## A table of surface energy and mean nearest-neighbour distance for films that contain silicon

Listed below are 11 films that contain silicon with their surface energy and mean nearest-neighbour distance, each worked out in GPAW 26.7.0 with PBE.

<table>
<tr><th>crystal</th><th>crystal structure</th><th>film</th><th>surface energy (J/m²)</th><th>mean nearest-neighbour distance (Å)</th></tr>
<tr><td>Ta2VSi6(001)</td><td>C222</td><td>6.5 Å</td><td>2.300</td><td>2.56</td></tr>
<tr><td>NiSi(100)</td><td>Pnma</td><td>10.4 Å</td><td>2.083</td><td>2.29</td></tr>
<tr><td>SiO2(001)</td><td>P4_12_12</td><td>7.1 Å</td><td>1.861</td><td>1.60</td></tr>
<tr><td>PdPtSi2(010)</td><td>P2_1/m</td><td>5.3 Å</td><td>1.341</td><td>2.41</td></tr>
<tr><td>HfTiSi2Ge2(100)</td><td>C2</td><td>4.4 Å</td><td>1.254</td><td>2.55</td></tr>
<tr><td>SiGeC(010)</td><td>C2/m</td><td>3.4 Å</td><td>0.876</td><td>1.84</td></tr>
<tr><td>Ba3Al3SiGe2(10-10)</td><td>R32</td><td>4.4 Å</td><td>0.669</td><td>2.76</td></tr>
<tr><td>Pt2SiGe(100)</td><td>Pmma</td><td>5.0 Å</td><td>0.574</td><td>2.46</td></tr>
<tr><td>BaSi(001)</td><td>Cmcm</td><td>6.2 Å</td><td>0.567</td><td>2.88</td></tr>
<tr><td>Si2GeC(11-20)</td><td>P3m1</td><td>6.9 Å</td><td>0.273</td><td>2.01</td></tr>
<tr><td>Li4SiGeS6(010)</td><td>Cm</td><td>11.8 Å</td><td>0.220</td><td>2.24</td></tr>
</table>

The mean nearest-neighbour distance does not follow the surface energy in any obvious way across this set of crystals. Looking down the mean nearest-neighbour distance column, the largest value belongs to BaSi(001) (2.88 Å) and the smallest to SiO2(001) (1.60 Å).